This table holds calculated density, band gap, volume per atom and formation energy for 9 crystals that contain scandium. The method was PBE+D3(BJ), run in GPAW.

| crystal | density (g/cm³) | band gap (eV) | volume per atom (Å³) | formation energy (eV/atom) |
|---|---|---|---|---|
| ScGaBAs3 (P6_3mc) | 5.8 | 0.0 | 16.8 | -0.06 |
| ScSbTeSe2 (P2/m) | 5.6 | 0.3 | 26.7 | -0.84 |
| ScCuCl4 (P2/m) | 3.1 | 0.5 | 22.1 | -1.60 |
| ScNbS4 (P-6m2) | 3.8 | 0.0 | 19.3 | -1.19 |
| ScIn2AsP2 (P-6m2) | 4.2 | 0.0 | 27.0 | -0.22 |
| ScSe (wurtzite) | 4.0 | 0.0 | 25.9 | -1.18 |
| ScSe (rock salt) | 5.3 | 0.0 | 19.6 | -1.69 |
| YScCl2 (P2/m) | 3.4 | 0.0 | 24.7 | -1.55 |
| ScPTe2Se2 (P-6m2) | 5.7 | 0.0 | 23.6 | -0.45 |

On the whole, a crystal with a higher density also has a higher formation energy. This is a tendency, not a law. ScSe (rock salt) and ScNbS4 break the pattern. With 5.3 g/cm³ against 3.8 g/cm³, ScSe (rock salt) has the higher density. Its formation energy of -1.69 eV/atom is lower than the -1.19 eV/atom of ScNbS4. The mean density is 5.2 g/cm³ for the 4 crystals that contain selenium, and 4.1 g/cm³ for the rest.